Crystals that contain zirconium, calculated band gaps

In the table below, 13 crystals that contain zirconium are listed together with their band gaps, which were calculated with HSE03 using VASP 6.6.1. The crystal structures had been relaxed with LDA before these calculations. The mean atomic mass in the table is not a result of the calculations but follows from the formula.

| crystal | band gap (eV) | mean atomic mass (u) |
|---|---|---|
| ZrHfPb2S6 (Pmc2_1) | 1.47 | 88 |
| ZrTiO4 (I-4m2) | 3.53 | 34 |
| ZrO2 (I4_1/amd) | 5.38 | 41 |
| Ba2ZrTiO6 (Amm2) | 4.00 | 51 |
| ZrHf2TiO8 (P-42m) | 4.91 | 52 |
| ZrHfTi2O8 (C222) | 3.55 | 41 |
| ZrHfO4 (Pc) | 5.41 | 56 |
| ZrHf3Pb4S12 (Pm) | 1.49 | 92 |
| ZrHf2TiS8 (P-42m) | 1.33 | 63 |
| ZrHf2TiSe8 (P-42m) | 0.81 | 94 |
| Zr3HfPb4S12 (Pm) | 1.46 | 83 |
| ZrPbS3 (Pnma) | 1.45 | 79 |
| ZrTiPb2O6 (I4mm) | 3.18 | 65 |

- The smallest band gap is obtained for ZrHf2TiSe8, with 0.81 eV, and the largest for ZrHfO4, with 5.41 eV.
- A higher mean atomic mass tends to go with a smaller band gap in this table.
- An exception is found in ZrHfO4 and ZrTiO4: ZrHfO4 has the higher mean atomic mass of the two (56 u against 34 u), yet its band gap is larger than that of ZrTiO4 (5.41 eV against 3.53 eV).
- Taken together, the 7 crystals that contain oxygen give a mean band gap of 4.28 eV, the remaining ones a mean of 1.33 eV.
- Along ZrHf2TiO8 4.91 eV, ZrHf2TiS8 1.33 eV, ZrHf2TiSe8 0.81 eV, where only one element moves down its group, each step is accompanied by a fall in the band gap.